Calculated layer spacing, mean nearest-neighbour distance and interlayer binding energy of 10 sheets that contain sulfur are given below. Method: PBE+D3(BJ). Program: VASP 6.6.1.

```
crystal                         form  layer spacing (Å)  mean nearest-neighbour distance (Å)  binding energy of the two layers (J/m²)
NbSO       parallel, O over a hollow             5.4770                               2.2176                                   0.4519
MoS2       parallel, S over a hollow             6.0275                               2.4003                                   0.5022
TaSeS     parallel, Se over a hollow             6.1175                               2.5112                                   0.5485
ZrS2              parallel, S over S             6.2766                               2.5595                                   0.2662
VS2            turned 180°, S over S             6.3132                               2.3436                                   0.3825
TaS2              parallel, S over S             6.3723                               2.4677                                   0.3824
MoTeS         turned 180°, S over Te             7.0405                               2.5173                                   0.3821
SiSnCS           parallel, Sn over S             7.8571                               2.0096                                   0.2226
GaSbSe2S     turned 180°, Se over Sb             9.1932                               2.6259                                   0.3442
Sb2TeSeS         parallel, Te over S            10.4672                               2.8536                                   0.2351
```

In most cases, the higher the interlayer binding energy, the smaller the layer spacing. The tendency does not hold for TaSeS and NbSO. Although the interlayer binding energy of TaSeS (0.5485 J/m²) is higher than that of NbSO (0.4519 J/m²), its layer spacing (6.1175 Å) is larger than that of NbSO (5.4770 Å). Mean layer spacing: 8.5926 Å for the 3 crystals that contain selenium, 6.4806 Å for the rest.